# The minimum optical phonon frequency and volume per atom of crystals that contain zinc

Here we compare 13 crystals that contain zinc by their minimum optical phonon frequency and volume per atom. The values are not measured but calculated, with PET-OMat-S in UPET 0.3.1.

| crystal | structure | min. optical phonon at Γ (cm⁻¹) | volume per atom (Å³) |
|---|---|---|---|
| Zn2CrFe | P4/mmm | 163.96 | 13.5 |
| ZnNiAuRh | F-43m | 118.43 | 14.1 |
| TaZn2 | Cmmm | 105.68 | 15.6 |
| MgZn2Hg | Heusler | 83.26 | 18.5 |
| MgZn2CdS4 | Amm2 | 56.62 | 22.3 |
| La2ZnPd | P4/mmm | 52.30 | 25.9 |
| Zn5CoO6 | P3m1 | 50.40 | 12.4 |
| Zn3Te2Se | Imm2 | 49.70 | 27.5 |
| SrZnPdGe2 | I-4m2 | 45.39 | 20.3 |
| Zn3Cd2CuO6 | P3m1 | 34.64 | 13.7 |
| ZnHg2SeS2 | P3m1 | 24.66 | 25.8 |
| CaZnCd2F8 | Immm | -37.04 | 15.2 |
| ZnBe2Al2Ni | Pm | -121.62 | 13.2 |

The largest volume per atom in the table belongs to Zn3Te2Se, at 27.5 Å³, and the smallest to Zn5CoO6, at 12.4 Å³. Ordering the crystals by minimum optical phonon frequency does not bring any evident order to their volume per atom. The minimum optical phonon frequency of Zn5CoO6 (50.40 cm⁻¹) is close to that of Zn3Te2Se (49.70 cm⁻¹). Their volume per atom, however, differs clearly: 12.4 Å³ against 27.5 Å³. In the table, a negative frequency stands for an imaginary one. An imaginary frequency shows that the structure is not stable in this form. It should be borne in mind that such calculations say nothing about whether each of these crystals can be prepared. Some are known only on paper.